**Crystals of space group P3m1: band gaps**

The entries in the table are the band gaps of 11 crystals of space group P3m1, computed with v2-sregTM in VASP 6.6.1. These calculations start from structures relaxed with r2SCAN, not with the method used for the properties themselves. No calculation enters the mean atomic mass. It follows from the formula of each crystal.

```
crystal,band gap (eV),mean atomic mass (u)
Sc2AlGaN4,2.83,30.3
GaBP2,0.32,35.6
AlB3As3N,0.00,37.3
Y2AlGaN4,1.59,41.3
AlGaIn2N4,0.57,47.8
YNbN2,0.00,52.5
AlGa3As3N,0.00,59.4
TiTa2SiC4,0.00,60.7
Mg2TeSe,2.18,63.8
AlIn3As3N,0.00,76.3
Zn2TeSe,0.85,84.3
```

Taking the 3 crystals that contain arsenic as one group and the rest as another, the mean band gap comes to 0.00 eV and 1.04 eV. No clear trend links the band gap to the mean atomic mass among the entries listed.